Below are the mean nearest-neighbour distance and maximum atomic spin moment of 12 films with (10-10) faces. All values were calculated with PBEsol in GPAW 26.7.0.

```json
[
  {"crystal": "FeSe(10-10)", "crystal structure": "–", "film": "10 Å, Se at the surface", "mean nearest-neighbour distance (Å)": 2.44, "max. spin moment of an atom (μB)": 2.13},
  {"crystal": "Fe3Se2S(10-10)", "crystal structure": "–", "film": "10 Å, S at the surface", "mean nearest-neighbour distance (Å)": 2.41, "max. spin moment of an atom (μB)": 2.29},
  {"crystal": "V3AsP2(10-10)", "crystal structure": "–", "film": "8 Å, As at the surface", "mean nearest-neighbour distance (Å)": 2.34, "max. spin moment of an atom (μB)": 0.44},
  {"crystal": "MnSb(10-10)", "crystal structure": "–", "film": "10 Å, Sb at the surface", "mean nearest-neighbour distance (Å)": 2.66, "max. spin moment of an atom (μB)": 3.08},
  {"crystal": "CrPtSb2(10-10)", "crystal structure": "P-3m1", "film": "10.7 Å", "mean nearest-neighbour distance (Å)": 2.69, "max. spin moment of an atom (μB)": 3.00},
  {"crystal": "NbFe2(10-10)", "crystal structure": "P6_3/mmc", "film": "4.1 Å", "mean nearest-neighbour distance (Å)": 2.44, "max. spin moment of an atom (μB)": 2.24},
  {"crystal": "CoCu(10-10)", "crystal structure": "NiAs type", "film": "8.5 Å", "mean nearest-neighbour distance (Å)": 2.41, "max. spin moment of an atom (μB)": 1.66},
  {"crystal": "Co2Cu(10-10)", "crystal structure": "P-3m1", "film": "6.4 Å", "mean nearest-neighbour distance (Å)": 2.37, "max. spin moment of an atom (μB)": 1.81},
  {"crystal": "AlCo(10-10)", "crystal structure": "R-3m", "film": "3.9 Å", "mean nearest-neighbour distance (Å)": 2.35, "max. spin moment of an atom (μB)": 1.33},
  {"crystal": "NbV3C2(10-10)", "crystal structure": "–", "film": "10 Å, Nb at the surface", "mean nearest-neighbour distance (Å)": 2.01, "max. spin moment of an atom (μB)": 0.03},
  {"crystal": "MnBi(10-10)", "crystal structure": "NiAs type", "film": "3.7 Å", "mean nearest-neighbour distance (Å)": 2.75, "max. spin moment of an atom (μB)": 3.41},
  {"crystal": "CrFeTe2(10-10)", "crystal structure": "P-3m1", "film": "6.9 Å", "mean nearest-neighbour distance (Å)": 2.58, "max. spin moment of an atom (μB)": 2.96}
]
```

Where the mean nearest-neighbour distance was larger, the maximum atomic spin moment was usually larger too. This did not hold for FeSe(10-10) and Fe3Se2S(10-10). FeSe(10-10) had a larger mean nearest-neighbour distance (2.44 Å, against 2.41 Å for Fe3Se2S(10-10)), and yet its maximum atomic spin moment was smaller: 2.13 μB against 2.29 μB. For maximum atomic spin moment, the extremes were MnBi(10-10) at 3.41 μB and NbV3C2(10-10) at 0.03 μB.